# Crystals that contain niobium: density, formation energy and volume per atom

Listed here are 6 crystals that contain niobium together with their density, formation energy and volume per atom. The values come from PBEsol calculations run in VASP. Whether every crystal here can be made is beyond what these calculations show. Some of them exist only on paper.

```
crystal    structure  density (g/cm³)  formation energy (eV/atom)  volume per atom (Å³)
Ta5NbC3N3       Imm2             12.8                      -0.808                 11.60
Ta3Nb5N8        P3m1             10.9                      -1.372                 10.65
TaNbO4        Pmn2_1              8.0                      -2.676                 11.70
ZrNbSn2O6        R3m              6.1                      -2.264                 13.97
TaNbSi3C5       P3m1              5.9                      -0.028                 11.75
ErNbS4         I-4m2              4.7                      -0.923                 22.66
```

The volume per atom ranges from 10.65 Å³ for Ta3Nb5N8 to 22.66 Å³ for ErNbS4. In most cases, a crystal whose volume per atom is larger has a lower density. One exception is Ta5NbC3N3. Its volume per atom of 11.60 Å³ is larger than the 10.65 Å³ of Ta3Nb5N8, but its density, 12.8 g/cm³, is higher than that of Ta3Nb5N8, 10.9 g/cm³. Even with a larger volume per atom, Ta5NbC3N3 ends up denser than Ta3Nb5N8. Its atoms average 89.6 u, while those of Ta3Nb5N8 average 70.0 u, and density is mean atomic mass over volume per atom. The volume per atom of Ta5NbC3N3, 11.60 Å³, is close to the 11.75 Å³ of TaNbSi3C5. Their values of the density are well apart, 12.8 g/cm³ and 5.9 g/cm³.